Table of effective hole mass and band gap for crystals of three elements

Below are 10 crystals of three elements with their effective hole mass and band gap. The values come from calculations with r2SCAN, run in GPAW. All calculations start from structures relaxed with PBEsol. The mean atomic mass is fixed by the formula. It is not an output of the calculations.

| crystal | mean atomic mass (u) | hole mass (mₑ) | band gap (eV) |
|---|---|---|---|
| Cs2HgSe2 (Pbam) | 125 | 2.887 | 2.296 |
| Ga2InP3 (Cm) | 58 | 0.288 | 1.511 |
| CuAg3I4 (P-43m) | 112 | 0.492 | 1.607 |
| ScNiSb (half-Heusler) | 75 | 0.319 | 0.371 |
| Li8TeS3 (Pm-3m) | 23 | 0.645 | 2.972 |
| TiSnO3 (P4mm) | 43 | 0.483 | 1.165 |
| Al3As2P (Imm2) | 44 | 0.301 | 1.783 |
| Li4I3Br (Pm-3m) | 61 | 0.847 | 4.899 |
| LaPS4 (I-4) | 50 | 0.873 | 1.819 |
| SnSiO4 (Cmmm) | 35 | 1.399 | 2.951 |

Most pairs of crystals follow one pattern. The one with the larger band gap also has the larger effective hole mass. Li4I3Br and Cs2HgSe2 go against this. The band gap of Li4I3Br is larger, 4.899 eV against 2.296 eV. Yet its effective hole mass is smaller, 0.847 mₑ against 2.887 mₑ. Ga2InP3 against ScNiSb is a further exception. For Ga2InP3 the band gap is 1.511 eV, for ScNiSb it is 0.371 eV, so Ga2InP3 has the larger band gap. The effective hole mass of Ga2InP3 is 0.288 mₑ, which is smaller than 0.319 mₑ. Cs2HgSe2 has the largest effective hole mass in the table, 2.887 mₑ. Ga2InP3 has the smallest effective hole mass, 0.288 mₑ.